# Computed density of states near the Fermi level and net spin moment per atom of crystals that contain oxygen

Listed here are 16 crystals that contain oxygen, each with its density of states near the Fermi level and net spin moment per atom as calculated in SIESTA at the LDA level. The crystal structures used here had been relaxed beforehand with PBE.

\begin{tabular}{lrr}
\hline
crystal & DOS within 0.2 eV of the Fermi level (states/eV per atom) & net moment per atom (μB) \\
\hline
CrO2 (P4\_2/mnm) & 0.256 & 0.67 \\
LiTiC2O6 (R32) & 0.329 & 0.10 \\
Ba2TiTaO6 (P4/mmm) & 0.231 & 0.00 \\
MgFeO3 (R-3) & 0.578 & 0.40 \\
Li2TaOsO6 (R3) & 0.527 & 0.16 \\
Sr2TiRuO6 (I4/m) & 0.385 & 0.18 \\
SrCaVO4 (I4mm) & 0.326 & 0.11 \\
Zn3CuO4 (P3m1) & 0.430 & 0.00 \\
FeNi2O3 (P-3m1) & 1.259 & 1.11 \\
MgRuO3 (R-3) & 0.896 & 0.07 \\
TiVO4 (I-4m2) & 0.547 & 0.16 \\
VO2 (P4\_2/mnm) & 0.559 & 0.33 \\
Mn3Fe2O5 (R-3m) & 0.705 & 2.15 \\
Mn3Cu2O5 (R-3m) & 0.453 & 1.29 \\
TaCrS2O2 (Cmmm) & 0.403 & 0.46 \\
MgOsO3 (R-3) & 0.760 & 0.01 \\
\hline
\end{tabular}

If we separate out the 3 crystals that contain iron, their mean net spin moment per atom is 1.22 μB, against 0.27 μB for the remainder of the table. No clear trend links the net spin moment per atom to the density of states near the Fermi level in the data shown here.